Computed effective hole mass and minimum direct gap, crystals of space group P6_3mc

For 11 crystals of space group P6_3mc I calculated the effective hole mass and minimum direct gap with PBEsol, using VASP 6.6.1. The results are in the table. The mean atomic mass needs no calculation beyond the formula itself.

```
crystal   hole mass (mₑ)  mean atomic mass (u)  minimum direct gap (eV)
Zn3HgTe4           0.145                113.39                      0.7
Zn3CdTe4           0.205                102.37                      1.1
MgZn3Te4           0.270                 91.36                      1.4
Ga3As2P            0.137                 65.00                      0.7
YInCO              0.504                 57.93                      1.1
HfSi2C3            0.465                 45.12                      0.9
Ga5C3N             0.434                 44.30                      0.3
MgS                0.741                 28.18                      3.3
Sc2BN3             2.475                 23.79                      2.7
LiAlPF             0.282                 20.97                      1.7
Al2BN3             0.790                 17.80                      4.5
```

I get the largest minimum direct gap for Al2BN3, at 4.5 eV, and the smallest minimum direct gap for Ga5C3N, at 0.3 eV. Sorting by effective hole mass roughly sorts by minimum direct gap too, since larger effective hole masses tend to come with larger minimum direct gaps. An exception is HfSi2C3: its effective hole mass is larger than that of MgZn3Te4 (0.465 mₑ against 0.270 mₑ), yet its minimum direct gap is smaller (0.9 eV against 1.4 eV). Ga5C3N and Zn3CdTe4 also go against the trend: Ga5C3N has the larger effective hole mass (0.434 mₑ against 0.205 mₑ), yet its minimum direct gap is smaller, 0.3 eV against 1.1 eV for Zn3CdTe4. Among the entries, 3 crystals contain carbon. Their mean minimum direct gap is 0.8 eV, while the others average 2.0 eV.